# Calculated density of states near the Fermi level and maximum atomic spin moment of point defects in crystals that contain iron

For 20 point defects in crystals that contain iron, the density of states near the Fermi level and maximum atomic spin moment given here were calculated with r2SCAN, using the unnamed code.

| crystal | crystal structure | defect | DOS within 0.4 eV of the Fermi level (states/eV per atom) | max. spin moment of an atom (μB) |
|---|---|---|---|---|
| Fe2O3 | R-3c | Co-doped, cell of 40 atoms | 0.246 | 3.9 |
| Ba3FeBi2O9 | P-3m1 | O interstitial, cell of 31 atoms | 0.084 | 3.8 |
| Fe2Ni3Pt3 | Pmm2 | 8.33% Pd | 0.588 | 3.4 |
| FePd4 | R-3m | 14.3% Cr | 0.958 | 3.3 |
| FeNi3 | Cu3Au type | Ir-doped, cell of 32 atoms | 0.593 | 3.2 |
| FeIr4 | I4/m | Cu-doped, cell of 30 atoms | 0.779 | 3.2 |
| Fe2NiPt | Cmmm | Pt vacancy, cell of 31 atoms | 0.652 | 3.1 |
| FeNi | C2 | 8.33% Co | 0.676 | 3.0 |
| AlFeCo2 | Heusler | Ir-doped, cell of 32 atoms | 0.341 | 3.0 |
| FeCoNi | P3m1 | Pt-doped, cell of 27 atoms | 0.927 | 2.9 |
| Al3FeCo4 | Im-3m | Mo-doped, cell of 32 atoms | 0.329 | 2.9 |
| Fe | bcc | Mg-doped, cell of 32 atoms | 0.731 | 2.8 |
| Fe6Si | R-3m | far pair of Ru dopants, cell of 28 atoms | 0.611 | 2.8 |
| Fe3Ge | P6_3/mmc | 16.7% Ni | 0.542 | 2.7 |
| Fe11Si5 | Pm-3m | 10% Sb | 0.760 | 2.7 |
| Al2Fe6C | P4/mmm | Mo-doped, cell of 36 atoms | 0.634 | 2.7 |
| GaFe3 | Cu3Au type | Cd-doped, cell of 32 atoms | 0.510 | 2.6 |
| Ga4FeCo3 | P4/mmm | Si-doped, cell of 32 atoms | 0.508 | 2.6 |
| Fe6Ge2B | P-62m | Si-doped, cell of 27 atoms | 0.441 | 2.5 |
| Al3Fe2 | I4/mmm | Al-on-Fe antisite, cell of 25 atoms | 0.462 | 0.8 |

The maximum atomic spin moment ranges from 0.8 μB for the Al-on-Fe antisite in Al3Fe2 to 3.9 μB for Co-doped Fe2O3. No clear connection between the maximum atomic spin moment and the density of states near the Fermi level can be seen among these crystals.